### Table of calculated density and lattice parameter a for crystals of space group R-3c

For 11 crystals of space group R-3c, the density and lattice parameter a were calculated with r2SCAN using the unnamed plane-wave code. The results are collected in the following table.

| crystal | density (g/cm³) | a (Å) |
|---|---|---|
| ScAlO3 | 4.23 | 5.12 |
| LuBO3 | 6.89 | 4.91 |
| LaFeO3 | 6.60 | 5.61 |
| LaCoO3 | 7.41 | 5.42 |
| ScBO3 | 3.44 | 4.76 |
| In2O3 | 7.23 | 5.51 |
| LaCuO3 | 7.27 | 5.48 |
| LuAlO3 | 8.41 | 5.23 |
| Al2O3 | 3.99 | 4.76 |
| LaAuO3 | 9.17 | 5.98 |
| LaAlO3 | 6.51 | 5.37 |

- Crystals with a higher density tend to have a larger lattice parameter a as well, although the relation is not strict.
- One departure from the trend concerns LuAlO3 and LaFeO3. With a density of 8.41 g/cm³, LuAlO3 lies above LaFeO3 at 6.60 g/cm³, but its lattice parameter a, 5.23 Å, is smaller than that of LaFeO3, 5.61 Å.
- The density ranges from 3.44 g/cm³ for ScBO3 to 9.17 g/cm³ for LaAuO3.